## Density of states near the Fermi level and lattice parameter a of crystals of space group I4/mmm that contain niobium

For 8 crystals of space group I4/mmm that contain niobium, the density of states near the Fermi level and lattice parameter a were calculated with HISS using the unnamed plane-wave code, and the results are given below. The mean atomic mass is not a calculated result but follows from the formula.

```
crystal	DOS within 0.2 eV of the Fermi level (states/eV per atom)	mean atomic mass (u)	a (Å)
Nb2V	1.185	78.9	3.16
TaNb6	1.126	105.5	3.29
Nb2W	0.848	123.2	3.23
ZrNb2CN2	0.319	52.8	3.17
Nb2VCN2	0.303	46.1	3.02
Nb2MoCN2	0.268	53.6	3.08
TiNb2CN2	0.250	45.6	3.06
NbGe2	0.234	79.4	3.36
```

The largest lattice parameter a in the table belongs to NbGe2, at 3.36 Å, and the smallest to Nb2VCN2, at 3.02 Å. A larger lattice parameter a is, as a rule, accompanied by a higher mean atomic mass. NbGe2 departs from this pattern relative to Nb2W. Its lattice parameter a is larger, 3.36 Å against 3.23 Å, while its mean atomic mass is lower, 79.4 u against 123.2 u. The calculations do not settle which of these crystals can actually be made. Some of them exist only on paper.